The following table reports calculated density and mean nearest-neighbour distance for 9 crystals of space group I4/mmm. The calculations were made with PET-OMat-S, and UPET 0.3.1 was used throughout. The mean atomic mass is not a result of the calculations. It follows directly from the chemical formula.

| crystal | density (g/cm³) | mean atomic mass (u) | mean nearest-neighbour distance (Å) |
|---|---|---|---|
| CrH2 | 5.08 | 18.0 | 1.7899 |
| Zr2AlN3 | 6.23 | 41.9 | 2.1264 |
| HfBe12 | 4.08 | 22.0 | 2.1786 |
| Zr2HfO6 | 7.62 | 50.8 | 2.2064 |
| Co2NiRuSi8 | 5.11 | 41.9 | 2.3457 |
| Ni2Si | 7.36 | 48.5 | 2.3467 |
| IrRu4 | 14.20 | 119.3 | 2.6769 |
| SiGe2 | 4.94 | 57.8 | 2.7126 |
| Zn3In | 7.13 | 77.7 | 2.9465 |

A tendency is apparent: the mean nearest-neighbour distance is mostly larger in those crystals where the mean atomic mass is higher. The tendency does not hold for Zr2AlN3 and HfBe12. With a mean atomic mass of 41.9 u, Zr2AlN3 lies above HfBe12 at 22.0 u, yet the mean nearest-neighbour distance of Zr2AlN3 is smaller, with 2.1264 Å against 2.1786 Å.